Table: effective electron mass, band gap and effective hole mass of crystals of three elements

Below are 9 crystals of three elements. For each one, the table gives effective electron mass, band gap and effective hole mass. The values come from PBE+D3(BJ) calculations in Quantum ESPRESSO. Before these calculations, the structures had been relaxed with PBEsol. With PBE+D3(BJ), calculated band gaps are usually too small compared with measurement.

```
crystal   structure  electron mass (mₑ)  band gap (eV)  hole mass (mₑ)
NaLi2F3        Immm               0.724            7.7             2.3
MgSiO3         C2/m               0.431            4.7             2.6
Na3BrCl2      P-6m2               0.381            4.0             1.1
K4HF3        P4/mmm               0.647            3.8             1.6
Mg3Zn2O5     I4/mmm               0.278            2.2             0.9
Be4Te3Se      P-43m               0.368            1.9             0.3
Be2TeSe       P-4m2               0.325            1.8             0.3
Al2AsP          R3m               0.323            1.4             0.3
B4P3N        P6_3mc               0.393            0.8             0.3
```

As a rule, a larger effective electron mass comes with a larger effective hole mass. The rule is not strict. Compare Be4Te3Se with Mg3Zn2O5. Be4Te3Se has the larger effective electron mass: 0.368 mₑ against 0.278 mₑ. Its effective hole mass is smaller, though: 0.3 mₑ against 0.9 mₑ.